### Calculated maximum shift of a host atom, defect formation energy and outward shift of the neighbours for point defects in crystals that contain selenium

We calculated the maximum shift of a host atom, defect formation energy and outward shift of the neighbours of 21 point defects in crystals that contain selenium. The method was r2SCAN. The program was the unnamed code. The results are collected in the table below.

\begin{tabular}{lrrrrr}
\hline
crystal & crystal structure & defect & max. shift of a host atom (Å) & defect formation energy (eV) & mean outward shift of neighbours (Å) \\
\hline
Zn4SeS3 & P-43m & S vacancy, cell of 31 atoms & 0.3 & 4.2 & -0.297 \\
ZnAlInSe4 & I-4 & Al-on-In antisite, cell of 35 atoms & 0.2 & -0.8 & -0.181 \\
ThSeO & P4/nmm & Se vacancy, cell of 23 atoms & 0.1 & 4.3 & -0.026 \\
Be4Se3S & P-43m & Be vacancy, cell of 63 atoms & 0.1 & 4.1 & 0.041 \\
ZnCdTeSe & Cm & Cd-on-Te antisite (site 2 of 3), cell of 24 atoms & 0.8 & 3.0 & -0.063 \\
In5AgSe4S4 & P-42m & S-on-Se antisite, cell of 28 atoms & 0.1 & -0.1 & -0.043 \\
Cd2SeS & P4/mmm & Cd vacancy (next to 2 S and 4 Se), cell of 31 atoms & 0.2 & 2.7 & 0.107 \\
NbCu3Se3S & R3m & S vacancy, cell of 31 atoms & 0.2 & 4.2 & -0.098 \\
MgZn3Se2S2 & P3m1 & S vacancy (next to 3 Mg and 1 Zn), cell of 31 atoms & 0.6 & 4.4 & -0.243 \\
AgSe & zinc blende & Se vacancy, cell of 31 atoms & 0.6 & 0.2 & 0.629 \\
Cd5Se4S & Imm2 & S-on-Se antisite (site 2 of 2), cell of 30 atoms & 0.1 & -0.1 & -0.086 \\
CdCu2GeSe4 & I-42m & Ge-on-Cu antisite, cell of 32 atoms & 0.3 & 2.3 & 0.253 \\
LiAlCo4Se8 & F-43m & Se vacancy (next to 1 Al and 3 Co), cell of 27 atoms & 0.2 & 3.3 & -0.007 \\
GaIn5Se6 & – & Ga-on-Se antisite (site 5 of 6), sheet, cell of 36 atoms & 0.2 & 3.3 & 0.163 \\
Zn3Be2SeS4 & R3m & S vacancy (site 4 of 4), cell of 39 atoms & 0.4 & 4.0 & -0.222 \\
MgCdSe2 & P3m1 & Mg vacancy, cell of 35 atoms & 0.2 & 5.6 & -0.034 \\
Th2SeN2 & I4/mmm & Th vacancy, cell of 24 atoms & 0.2 & 12.8 & 0.097 \\
Cd4Hg2Se5S & Cm & Cd vacancy (site 3 of 4), cell of 35 atoms & 0.2 & 3.6 & -0.156 \\
Pb7TeSeS5 & R3m & S vacancy (site 3 of 5), cell of 41 atoms & 0.2 & 2.5 & -0.088 \\
Li2ZnSeO & P4/mmm & Zn-on-Li antisite, cell of 40 atoms & 0.1 & 2.4 & -0.025 \\
Zn2Cd3TeSe4 & Imm2 & Te-on-Cd antisite (next to 2 Se and 2 Te), cell of 30 atoms & 0.4 & 2.7 & 0.051 \\
\hline
\end{tabular}

Does the defect formation energy depend on the outward shift of the neighbours here? The table gives no clear sign of it.

The defects are neutral. Their energies refer to exchanging atoms with the pure elements.